Calculated density, volume per atom, formation energy and Fermi velocity of crystals of three elements

Here are the calculated density, volume per atom, formation energy and Fermi velocity of 8 crystals of three elements. Method: WC, run in SIESTA.

| crystal | structure | density (g/cm³) | volume per atom (Å³) | formation energy (eV/atom) | mean Fermi velocity (×10⁵ m/s) |
|---|---|---|---|---|---|
| GePb2C | R3m | 8.097 | 25.59 | 1.04 | 5.628 |
| CuAu2Bi | Heusler | 14.750 | 18.76 | 0.26 | 8.093 |
| Ni2CuSn | F-43m | 9.658 | 12.88 | -0.02 | 6.182 |
| InPdSn2 | P-3m1 | 7.888 | 24.14 | -0.29 | 7.383 |
| Hf2AlC | Imm2 | 10.730 | 15.32 | -0.30 | 2.945 |
| ZnCuS2 | C2/m | 4.973 | 16.12 | -0.34 | 5.583 |
| Ga2TeS | P4/mmm | 5.700 | 21.78 | -0.34 | 9.048 |
| NbTeF2 | P4/mmm | 4.849 | 22.13 | -1.86 | 4.699 |

Across the table, the density ranges from 4.849 g/cm³ for NbTeF2 to 14.750 g/cm³ for CuAu2Bi. The density and the formation energy mostly go together: a higher density usually means a higher formation energy. Compare Hf2AlC and GePb2C. Hf2AlC has a higher density (10.730 g/cm³, against 8.097 g/cm³ for GePb2C), but a lower formation energy (-0.30 eV/atom, against 1.04 eV/atom).